### Results for crystals that contain bismuth: mean nearest-neighbour distance, band gap and density

This section turns to 8 crystals that contain bismuth, whose mean nearest-neighbour distance, band gap and density were computed with LDA as implemented in SIESTA and are listed in the table that follows. The column of mean atomic masses stands apart from the rest, as these values follow from the formula rather than from the calculations.

\begin{tabular}{lrrrrr}
\hline
crystal & structure & mean nearest-neighbour distance (Å) & band gap (eV) & mean atomic mass (u) & density (g/cm³) \\
\hline
Bi8PSe3 & P3m1 & 3.009 & 0.0 & 161.6 & 9.25 \\
BiSbTe3 & Immm & 3.105 & 0.0 & 142.7 & 7.51 \\
Ga3BiP2 & I-4m2 & 2.435 & 0.0 & 80.0 & 5.72 \\
GaCu2BiO4 & P-3m1 & 1.902 & 0.8 & 58.7 & 7.28 \\
In4BiSbP2 & Pmm2 & 2.641 & 0.0 & 106.5 & 5.92 \\
Bi2TeSe2 & R-3m & 2.947 & 0.4 & 140.7 & 8.04 \\
Ba2TaBiO6 & R-3 & 2.150 & 2.5 & 76.1 & 8.26 \\
CaMg2BiP & P3m1 & 2.736 & 0.6 & 65.7 & 4.47 \\
\hline
\end{tabular}

Looking across the table, the band gap is mostly smaller where the mean atomic mass is higher, even if this does not hold for every pair of crystals. An exception can be seen in Bi2TeSe2 compared with Ga3BiP2, since Bi2TeSe2 has a higher mean atomic mass (140.7 u as opposed to 80.0 u) but a larger band gap (0.4 eV as opposed to 0.0 eV). Taken as a group, the 4 crystals that contain phosphorus show a mean band gap of 0.1 eV, compared with 0.9 eV for the others.